# Calculated elastic constant C13 and volume per atom for crystals that contain gallium

Here I have collected elastic constant C13 and volume per atom for 13 crystals that contain gallium. All values were calculated with r2SCAN+D3(BJ), using GPAW.

| crystal | C13 (GPa) | volume per atom (Å³) |
|---|---|---|
| Ga2TeSe (P6_3mc) | 9.1 | 27.375 |
| GaIn3Te4 (P3m1) | 9.5 | 34.298 |
| Ga2TeSe (P3m1) | 10.0 | 27.396 |
| GaInS2 (P-6m2) | 12.0 | 23.853 |
| AlGaInSb3 (P3m1) | 24.8 | 30.539 |
| GaAs (wurtzite) | 32.4 | 22.573 |
| AlGaInAs3 (P3m1) | 34.1 | 24.347 |
| AlGa2Sb3 (I-4m2) | 41.3 | 28.501 |
| AlGaInP3 (P3m1) | 44.6 | 21.911 |
| AlGa2As3 (I-4m2) | 56.2 | 22.611 |
| AlGa2P3 (I-4m2) | 68.0 | 20.321 |
| GaAlP2 (P-4m2) | 68.3 | 20.325 |
| GaBP2 (P-4m2) | 75.9 | 15.650 |

The highest elastic constant C13 in the table belongs to GaBP2 (75.9 GPa), the lowest to Ga2TeSe (P6_3mc) (9.1 GPa). There is a tendency for the volume per atom to go down as the elastic constant C13 goes up, with some exceptions. Compare AlGa2Sb3 and GaInS2: elastic constant C13 41.3 GPa and 12.0 GPa, volume per atom 28.501 Å³ and 23.853 Å³. Here the crystal with the higher elastic constant C13 has the larger volume per atom, against the trend. Taking the 4 crystals that contain phosphorus separately, their mean elastic constant C13 comes to 64.2 GPa, while the others average 25.5 GPa.